### Computed change in volume per atom, maximum gap near the Fermi level, distance to the site's neighbours and substitution energy for point defects in crystals that contain molybdenum

What follows are the calculated change in volume per atom, maximum gap near the Fermi level, distance to the site's neighbours and substitution energy of 7 point defects in crystals that contain molybdenum. The method was r2SCAN+D3(BJ), and the program was the unnamed code.

| crystal | crystal structure | defect | change in volume (%) | max. gap near the Fermi level (eV) | mean distance to neighbours (Å) | substitution energy (eV) |
|---|---|---|---|---|---|---|
| MoS2 | R3m | V-doped, cell of 36 atoms | −1.27 | 0.792 | 2.35 | −0.06 |
| WMoSe4 | P-6m2 | As-doped, cell of 24 atoms | −0.79 | 0.634 | 2.52 | 1.59 |
| W3MoS8 | Pmm2 | As-doped, cell of 24 atoms | −0.08 | 0.739 | 2.52 | 2.19 |
| WMoS4 | P-3m1 | Br-doped, cell of 48 atoms | 0.44 | 0.678 | 2.64 | 2.07 |
| Mo2Te3Se | P3m1 | Br-doped, cell of 24 atoms | 0.80 | 0.543 | 2.66 | 0.84 |
| MoSe2 | P6_3/mmc | Cu-doped, cell of 24 atoms | 0.81 | 0.363 | 2.52 | 4.63 |
| SrMoO4 | I4_1/a | Ba-doped, cell of 48 atoms | 1.82 | 4.190 | 2.69 | 0.28 |

At the top of the distance to the site's neighbours scale sits Ba-doped SrMoO4, with 2.69 Å. At the bottom sits V-doped MoS2, with 2.35 Å. In most cases, the crystals with the larger change in volume per atom also show the larger distance to the site's neighbours. Compare Cu-doped MoSe2 with Br-doped WMoS4. The change in volume per atom is 0.81 % for Cu-doped MoSe2 and 0.44 % for Br-doped WMoS4. The distance to the site's neighbours is 2.52 Å for Cu-doped MoSe2 and 2.64 Å for Br-doped WMoS4. So Cu-doped MoSe2 has the larger change in volume per atom but the smaller distance to the site's neighbours.